**Worked example: longitudinal speed of sound, Debye temperature, Poisson's ratio and volume per atom of crystals that contain palladium**

The longitudinal speed of sound, Debye temperature, Poisson's ratio and volume per atom of 12 crystals that contain palladium were calculated with MACE-MPA-0 in MACE 0.3.16, and the results are collected in the following table.

```
crystal             longitudinal speed of sound (km/s)  elastic Debye temperature (K)  Poisson's ratio  volume per atom (Å³)
Cu2AuPdSn2 (I4mm)                                  3.4                         195.86           0.3768                18.073
NiPd5Sn8 (P1)                                      3.8                         224.19           0.3458                20.755
PdPt3BiSb7 (R3)                                    3.7                         227.85           0.3035                23.939
Pd2Pt3 (C2/m)                                      4.1                         246.37           0.3762                15.496
NiPdPt2Si2 (P-4m2)                                 4.6                         287.27           0.3655                14.918
Al3Pd2Pt2Ge (P1)                                   4.6                         306.75           0.3392                14.821
MnFePdPt (Cmmm)                                    4.5                         316.32           0.3231                14.552
Ni2Pd2SiGe3 (Pm)                                   4.7                         321.86           0.3326                14.623
NiPd7B4 (Cm)                                       5.1                         331.41           0.3721                12.734
MnPd2Pt2Ru3 (Pmmm)                                 5.3                         392.49           0.2896                14.478
Fe2PdRu (P4/mmm)                                   5.1                         395.51           0.2815                13.680
Co3PdSiGe (Pmma)                                   5.7                         400.31           0.3437                12.309
```

The volume per atom and the Debye temperature tend to move in opposite directions: where the volume per atom is larger, the Debye temperature is usually lower. One exception is PdPt3BiSb7 compared with Cu2AuPdSn2. Its volume per atom of 23.939 Å³ exceeds the 18.073 Å³ of Cu2AuPdSn2, while its Debye temperature of 227.85 K is higher than the 195.86 K of Cu2AuPdSn2. The volume per atom ranges from 12.309 Å³ for Co3PdSiGe up to 23.939 Å³ for PdPt3BiSb7.